The lattice parameter b and formation energy in this table came from HSE06 calculations run in the unnamed plane-wave code, one for each of the 11 crystals of space group Fmm2.

```
crystal        b (Å)  formation energy (eV/atom)
Nb4C3N        6.0293                       -0.50
Ti3MoSi2      8.4085                       -0.69
Co2SnPb3      9.1154                        0.45
SiGe4Sn3C8    6.6590                        0.49
ZrTa2MoSi2    8.7841                       -0.59
ZnAg2GeSe2S2  7.9198                       -0.43
Zr3MoSi2      8.8519                       -0.70
Sn2Se3S       8.9225                       -0.17
Ge2Se3S       8.6111                        0.04
Pb2Se3S       9.0104                       -0.34
HfTa3Si2      8.8923                       -0.69
```

We looked for a link between lattice parameter b and formation energy and, for these crystals, did not find a clear one. Looking down the formation energy column, SiGe4Sn3C8 came out on top with 0.49 eV/atom, while Zr3MoSi2 was at the other end with -0.70 eV/atom.